For 7 crystals that contain magnesium, the Debye temperature and refractive index were calculated with LDA using VASP, and the results are collected in the following table.

| crystal | structure | elastic Debye temperature (K) | long-wavelength refractive index |
|---|---|---|---|
| MgS | rock salt | 589.57 | 2.347 |
| Mg4TeSe2S | Amm2 | 242.54 | 2.221 |
| MgZnSn2O6 | R3 | 495.61 | 2.054 |
| MgSnO3 | R-3 | 569.27 | 1.951 |
| Mg3ZnO4 | P4/mmm | 806.37 | 1.889 |
| Mg2SiGeO6 | R3 | 818.55 | 1.831 |
| MgO | zinc blende | 598.89 | 1.734 |

Sorting the crystals by Debye temperature reveals a general tendency for the refractive index to be lower where the Debye temperature is higher. A counterexample is provided by MgS, whose Debye temperature of 589.57 K is higher than the 495.61 K of MgZnSn2O6, while its refractive index of 2.347 is higher than that of MgZnSn2O6, which is 2.054. Among all entries, the highest Debye temperature is found for Mg2SiGeO6 and the lowest Debye temperature for Mg4TeSe2S, with values of 818.55 K and 242.54 K respectively. The Debye temperature is nearly identical for MgS and MgO, at 589.57 K and 598.89 K, but their refractive index differs markedly, being 2.347 and 1.734 respectively.